A comparison of distance to the site's neighbours and change in volume per atom across mercury-doped crystals

The table below lists the distance to the site's neighbours and change in volume per atom of 10 mercury-doped crystals, all calculated with SevenNet-0+D3(BJ) in SevenNet.

| crystal | crystal structure | defect | mean distance to neighbours (Å) | change in volume (%) |
|---|---|---|---|---|
| LiTaO3 | R3c | Hg-doped, cell of 70 atoms | 2.453 | 2.0 |
| AlGa5In2Se8 | P3m1 | Hg-doped, cell of 64 atoms | 2.636 | 0.5 |
| InAlSb2 | R3m | Hg-doped, cell of 28 atoms | 2.811 | 0.9 |
| GaP | wurtzite | Hg-doped, cell of 36 atoms | 2.503 | 1.2 |
| GaInAs2 | Amm2 | Hg-doped, cell of 32 atoms | 2.615 | 1.6 |
| ScIn3N4 | Pm-3m | Hg-doped, cell of 32 atoms | 2.483 | 1.6 |
| GaSe | R3m | Hg-doped, cell of 28 atoms | 2.654 | 1.1 |
| AgNO2 | Imm2 | Hg-doped, cell of 32 atoms | 2.416 | 2.6 |
| Al4GaSb5 | Imm2 | Hg-doped, cell of 30 atoms | 2.784 | 0.9 |
| GaInS2 | R3m | Hg-doped, cell of 28 atoms | 2.579 | 0.0 |

Hg-doped InAlSb2 comes out with the largest distance to the site's neighbours in the table, 2.811 Å, whilst Hg-doped AgNO2 has the smallest distance to the site's neighbours, 2.416 Å. Crystals whose distance to the site's neighbours is larger mostly turn out to have a smaller change in volume per atom. Hg-doped GaSe and Hg-doped GaInS2 are a case where the tendency fails, since Hg-doped GaSe has the larger distance to the site's neighbours (2.654 Å compared with 2.579 Å) but a change in volume per atom that is larger (1.1 % compared with 0.0 %).